## Computed formation energy, Fermi velocity and lattice parameter a, crystals with the rock-salt structure

For 9 crystals with the rock-salt structure I calculated the formation energy, Fermi velocity and lattice parameter a with LDA, using Quantum ESPRESSO. The results are in the table.

| crystal | formation energy (eV/atom) | mean Fermi velocity (×10⁵ m/s) | a (Å) |
|---|---|---|---|
| BP | 0.56 | 10.66 | 4.264 |
| AlSb | 0.00 | 8.92 | 5.653 |
| GaP | -0.06 | 8.54 | 5.052 |
| AlAs | -0.26 | 7.59 | 5.217 |
| NbS | -0.75 | 7.43 | 4.963 |
| AlP | -0.39 | 6.62 | 4.999 |
| NbAs | -0.29 | 5.56 | 5.184 |
| ZnSe | -0.40 | 5.38 | 5.210 |
| VC | -0.56 | 4.90 | 4.088 |

Of all entries, BP comes out with the highest formation energy (0.56 eV/atom). The lowest formation energy is that of NbS, at -0.75 eV/atom. Sorting by formation energy roughly sorts by Fermi velocity too, since higher formation energies tend to come with higher Fermi velocities.

NbAs and NbS go against this. NbAs has the higher formation energy of the two, -0.29 eV/atom compared with -0.75 eV/atom, but its Fermi velocity, 5.56 ×10⁵ m/s, is lower than the 7.43 ×10⁵ m/s of NbS. I find a steady increase in formation energy when one element moves down its group: AlP -0.39 eV/atom, AlAs -0.26 eV/atom, AlSb 0.00 eV/atom.